Mean nearest-neighbour distance and elastic constant C13 for a set of crystals of space group P4/mmm that contain nitrogen

We calculated mean nearest-neighbour distance and elastic constant C13 for 10 crystals of space group P4/mmm that contain nitrogen. The method was PET-OMat-S, and the program was UPET.

| crystal | mean nearest-neighbour distance (Å) | C13 (GPa) |
|---|---|---|
| HfVCN | 2.1539 | 105 |
| ScAl2InN4 | 2.1568 | 144 |
| TiNb2N3 | 2.1681 | 140 |
| WMoN2 | 2.1766 | 256 |
| Sc3GaN4 | 2.1907 | 122 |
| Hf2CN | 2.2947 | 106 |
| Ti2PN | 2.3314 | 88 |
| Mg6Zn2PN | 2.4090 | 24 |
| Mg6Zn2AlN | 2.4533 | 11 |
| Zr2AsN | 2.5449 | 69 |

As a tendency, a higher elastic constant C13 goes with a smaller mean nearest-neighbour distance. WMoN2 and HfVCN go against the tendency. The elastic constant C13 is higher for WMoN2, at 256 GPa against 105 GPa. Its mean nearest-neighbour distance is still larger, at 2.1766 Å against 2.1539 Å. Of all entries, Zr2AsN has the largest mean nearest-neighbour distance (2.5449 Å). HfVCN has the smallest (2.1539 Å).

The calculations say nothing about whether each crystal can be made. Some are only known on paper.